The table lists the volume per atom, effective hole mass and density of 9 crystals that contain aluminium, calculated with PBEsol in VASP. Mean atomic masses are taken from the formulas, not from the calculations.

```
crystal,structure,mean atomic mass (u),volume per atom (Å³),hole mass (mₑ),density (g/cm³)
AlGaIn2P4,Pm,56.3,22.7,0.21,4.122
Al3Ga2As4P,Imm2,55.1,22.3,0.20,4.102
LaLuScAlO6,R3,48.2,12.6,1.35,6.341
ZrAl2PbO6,Imm2,44.8,10.5,1.21,7.090
K4TaAlCl12,R-3m,43.9,26.9,2.05,2.705
InAlN2,C2/m,42.5,10.5,0.58,6.686
V3Al3N8,Pm,24.7,12.0,2.65,3.411
Al6GaN7,R3m,23.5,10.6,0.72,3.685
Li4Al3GaO8,P1,19.2,10.3,3.48,3.092
```

Of all entries, Li4Al3GaO8 has the largest effective hole mass (3.48 mₑ) and Al3Ga2As4P the smallest (0.20 mₑ). As a rule, where the mean atomic mass is higher, the effective hole mass is smaller. LaLuScAlO6 and InAlN2 run against this: LaLuScAlO6 has the higher mean atomic mass (48.2 u against 42.5 u), yet its effective hole mass is larger (1.35 mₑ against 0.58 mₑ).